Films with (010) faces that contain phosphorus: ionisation energy and minimum direct gap

Calculated ionisation energy and minimum direct gap for 6 films with (010) faces that contain phosphorus follow. Method: r2SCAN+D3(BJ), program: unnamed code.

<table>
<tr><th>crystal</th><th>crystal structure</th><th>film</th><th>ionisation energy (eV)</th><th>minimum direct gap (eV)</th></tr>
<tr><td>Ga3Sb2P(010)</td><td>Imm2</td><td>18.7 Å</td><td>4.7</td><td>0.69</td></tr>
<tr><td>AlGa2P3(010)</td><td>Imm2</td><td>11.7 Å</td><td>5.7</td><td>2.03</td></tr>
<tr><td>In5AsP3N(010)</td><td>Imm2</td><td>6.1 Å</td><td>4.9</td><td>0.27</td></tr>
<tr><td>Al2GaAsP2(010)</td><td>Imm2</td><td>7.8 Å</td><td>5.7</td><td>2.04</td></tr>
<tr><td>GaIn2AsP2(010)</td><td>Cc</td><td>6.2 Å</td><td>5.4</td><td>1.15</td></tr>
<tr><td>Si6P2N4O3(010)</td><td>–</td><td>8 Å, P at the surface</td><td>5.7</td><td>1.95</td></tr>
</table>

Ionisation energy and minimum direct gap tend to rise together: where ionisation energy is higher, minimum direct gap is usually larger. The tendency does not hold for In5AsP3N(010) and Ga3Sb2P(010). Despite a higher ionisation energy (4.9 eV against 4.7 eV), In5AsP3N(010) has a smaller minimum direct gap, 0.27 eV against 0.69 eV. Minimum direct gap ranges from 0.27 eV for In5AsP3N(010) to 2.04 eV for Al2GaAsP2(010).